### Minimum direct gap and volume per atom of crystals that contain tin

The workflow computed minimum direct gap and volume per atom for 9 crystals that contain tin. It used r2SCAN as the method and VASP 6.6.1 as the program. The results are collected in the following table. Mean atomic masses are taken from the chemical formulas. They are not outputs of the calculations.

```
crystal     structure  minimum direct gap (eV)  mean atomic mass (u)  volume per atom (Å³)
SnSiO4           Pmma                     3.06                 35.13                 22.09
HfSi2SnO8          Pm                     3.02                 40.11                  9.97
Ge2SnN4        P2_1/m                     1.60                 45.71                 13.75
Si3Sn             R3m                     0.65                 50.74                 23.48
HfSnO4           C2/m                     3.83                 60.20                 13.77
Ga2CdSnAs4      I-42m                     0.20                 83.78                 25.47
Be2GeSnSb4        I-4                     0.48                 87.05                 26.87
MgSnTeSe         P3m1                     0.55                 87.40                 33.83
CsSnIBrCl      P4/mmm                     0.40                 98.77                 41.05
```

Sorting by volume per atom gives a rough picture of the mean atomic mass. Crystals with a larger volume per atom mostly also have a higher mean atomic mass. Compare SnSiO4 with Ge2SnN4. The volume per atom is 22.09 Å³ for SnSiO4 and 13.75 Å³ for Ge2SnN4, so it is larger for SnSiO4. The mean atomic mass is 35.13 u for SnSiO4 and 45.71 u for Ge2SnN4, which is lower for SnSiO4.

Of all crystals in the table, CsSnIBrCl has the largest volume per atom, with 41.05 Å³. HfSi2SnO8 has the smallest, with 9.97 Å³. Consider the 3 crystals that contain oxygen. Their volume per atom averages 15.28 Å³. The remaining crystals average 27.41 Å³.